### Calculated mean nearest-neighbour distance and density of crystals that contain nitrogen

Calculations with PBEsol in GPAW supply the mean nearest-neighbour distance and density of the 10 crystals that contain nitrogen gathered in the following table. As for the mean atomic mass, it follows from the formula and involves no calculation.

| crystal | mean atomic mass (u) | mean nearest-neighbour distance (Å) | density (g/cm³) |
|---|---|---|---|
| CsCd4AsN2 (P4/mmm) | 85.7 | 2.5360 | 6.5 |
| HfTi3Nb2N6 (P4/mmm) | 49.3 | 2.1075 | 8.1 |
| TiNbMo2N4 (Pmmm) | 48.6 | 2.1227 | 8.2 |
| Ta2Nb3C2N3 (Amm2) | 70.7 | 2.2211 | 10.8 |
| Hf3Nb2MoN6 (P-3m1) | 75.1 | 2.2094 | 11.5 |
| Ti2CN (Pmmn) | 30.4 | 2.1154 | 5.2 |
| TiSiGeN4 (Cm) | 29.2 | 1.8698 | 5.0 |
| YSc3In2N6 (C2/m) | 44.8 | 2.2602 | 6.1 |
| TiV2N3 (I4/mmm) | 32.0 | 2.0231 | 6.0 |
| InAlN2 (P4/mmm) | 42.5 | 2.2038 | 6.6 |

The mean nearest-neighbour distance ranges from 1.8698 Å for TiSiGeN4 to 2.5360 Å for CsCd4AsN2. In general, a larger mean nearest-neighbour distance goes together with a higher mean atomic mass, though not in every case. One exception is InAlN2: its mean nearest-neighbour distance is larger than that of HfTi3Nb2N6 (2.2038 Å against 2.1075 Å), yet its mean atomic mass, 42.5 u, is lower than that of HfTi3Nb2N6, 49.3 u. Despite almost equal mean nearest-neighbour distances, 2.2211 Å for Ta2Nb3C2N3 and 2.2038 Å for InAlN2, the two differ clearly in mean atomic mass: 70.7 u against 42.5 u.